The table lists the density, formation energy and volume per atom of 11 crystals that contain silver, which we calculate with SOGGA in VASP.

| crystal | structure | density (g/cm³) | formation energy (eV/atom) | volume per atom (Å³) |
|---|---|---|---|---|
| NaGa2AgTe4 | I-4 | 5.18 | -0.307 | 31.288 |
| GaAgTe2 | I-42d | 6.11 | -0.189 | 29.415 |
| In3AgAs2Se2 | P-4m2 | 5.74 | -0.232 | 27.497 |
| NaGa2AgSe4 | I-4 | 4.86 | -0.561 | 25.050 |
| Zr4Ti4CdAg3 | I4mm | 7.38 | -0.071 | 18.617 |
| Zr4Ti4Ag3Au | I4mm | 8.13 | -0.152 | 18.330 |
| CuAgSi4P6 | Cm | 3.57 | -0.155 | 18.200 |
| Zr4Ti4ZnAg3 | I4mm | 7.20 | -0.079 | 18.172 |
| Zr4Ti4CuAg3 | I4mm | 7.27 | -0.061 | 17.955 |
| TaAg5 | C2/m | 12.11 | 0.181 | 16.468 |
| Cu2AgSn | Amm2 | 9.67 | -0.006 | 15.185 |

Of all entries, TaAg5 shows the highest density (12.11 g/cm³) and CuAgSi4P6 the lowest density (3.57 g/cm³). Crystals with a higher formation energy mostly have a higher density as well.

The tendency does not hold for CuAgSi4P6 and NaGa2AgTe4. Although CuAgSi4P6 has the higher formation energy of the two, -0.155 eV/atom against -0.307 eV/atom, its density of 3.57 g/cm³ is lower than the 5.18 g/cm³ of NaGa2AgTe4. For the remaining crystals the mean density is 7.63 g/cm³, while for the 3 that contain gallium it is 5.38 g/cm³. The formation energy of Zr4Ti4Ag3Au is -0.152 eV/atom and that of CuAgSi4P6 is -0.155 eV/atom, almost the same, yet the density differs clearly, 8.13 g/cm³ against 3.57 g/cm³.

Calculations like these cannot tell whether every listed crystal can be made, and some exist only on paper.